Table of lattice parameter a and formation energy for crystals of space group I4/mmm that contain antimony

This section records the lattice parameter a and formation energy calculated for 7 crystals of space group I4/mmm that contain antimony. All values came from PBE calculations carried out in SIESTA.

\begin{tabular}{lrr}
\hline
crystal & a (Å) & formation energy (eV/atom) \\
\hline
Cd4Sb2O & 4.75 & -0.180 \\
Si2Sb2O & 5.15 & -0.313 \\
CaMnSb2 & 4.41 & -0.423 \\
BaMnSb2 & 4.51 & -0.517 \\
Mg4Sb2O & 4.39 & -0.993 \\
Sr4Sb2O & 5.01 & -1.703 \\
Ca4Sb2O & 4.71 & -1.708 \\
\hline
\end{tabular}

The largest lattice parameter a in the table was that of Si2Sb2O (5.15 Å), and the smallest was that of Mg4Sb2O (4.39 Å). The formation energy and the lattice parameter a did not appear to be related in any clear way for these crystals. Along the series Mg4Sb2O 4.39 Å, Ca4Sb2O 4.71 Å, Sr4Sb2O 5.01 Å, where one element was exchanged for its heavier neighbour in the group, the lattice parameter a rose throughout.